Using GPAW 26.7.0 with PBE, the work function and density of states near the Fermi level of 9 films with (100) faces that contain antimony were calculated, and they are listed in the following table. The crystal structures had been relaxed with PBEsol before these calculations.

| crystal | crystal structure | film | work function (eV) | DOS within 0.2 eV of the Fermi level (states/eV per atom) |
|---|---|---|---|---|
| LiSnSb(100) | Cmc2_1 | 4.3 Å | 3.581 | 0.4 |
| InCo2Sb(100) | C2/m | 6.0 Å | 3.869 | 1.1 |
| AuSn2Sb2(100) | Aea2 | 6.6 Å | 4.094 | 0.6 |
| AlIn2Sb2N(100) | I-4m2 | 4.1 Å | 4.151 | 0.2 |
| InSb(100) | I-4m2 | 17.4 Å | 4.152 | 0.4 |
| AlSb(100) | I-4m2 | 21.7 Å | 4.169 | 0.3 |
| NbGeSb(100) | P4/nmm | 5.5 Å | 4.361 | 0.9 |
| GaNi2Sb(100) | Pmn2_1 | 7.3 Å | 4.526 | 0.7 |
| CoSbS(100) | Pmn2_1 | 8.9 Å | 4.758 | 0.7 |

The density of states near the Fermi level does not follow the work function in any clear way for these crystals. CoSbS(100) has the largest work function in the table, 4.758 eV, and LiSnSb(100) has the smallest, 3.581 eV.